Listed below are 12 crystals that contain nitrogen. Their density, maximum zone-centre phonon frequency without LO shift and Young's modulus were calculated in UPET with PET-OMAD-S.

| crystal | density (g/cm³) | max. phonon at Γ, no LO shift (cm⁻¹) | Young's modulus (GPa) |
|---|---|---|---|
| Sn3N4 (P6_3) | 5.90 | 753.95 | 95.71 |
| BaMg2N2 (P2/m) | 3.95 | 649.61 | 102.79 |
| Si5PbN8 (Pm) | 4.79 | 988.79 | 235.17 |
| LaIn2N3 (P-3m1) | 8.00 | 570.71 | 237.11 |
| ZrTiN (Cmmm) | 6.13 | 586.78 | 291.39 |
| YSc2AlN4 (Cm) | 4.79 | 652.40 | 306.69 |
| YSc5N6 (P2/m) | 4.71 | 656.87 | 361.77 |
| ZrHfN2 (P-6m2) | 10.72 | 635.56 | 369.79 |
| Zr3VC2N2 (R3m) | 6.91 | 648.25 | 370.15 |
| Sc7AlN8 (Cmmm) | 4.36 | 675.10 | 380.11 |
| Hf3CN2 (I4/mmm) | 13.67 | 600.21 | 411.06 |
| Ta3Nb2N5 (Amm2) | 12.45 | 562.41 | 487.21 |

Hf3CN2 has the highest density (13.67 g/cm³), and BaMg2N2 has the lowest density (3.95 g/cm³). On the whole, the higher the maximum zone-centre phonon frequency without LO shift, the lower the density.

Against the trend, Sn3N4 has a higher maximum zone-centre phonon frequency without LO shift than BaMg2N2, 753.95 cm⁻¹ against 649.61 cm⁻¹, while its density of 5.90 g/cm³ is higher than the 3.95 g/cm³ of BaMg2N2. The tendency also fails for Si5PbN8 and Sc7AlN8: with a higher maximum zone-centre phonon frequency without LO shift than Sc7AlN8 (988.79 cm⁻¹ against 675.10 cm⁻¹), Si5PbN8 still has a higher density (4.79 g/cm³ against 4.36 g/cm³).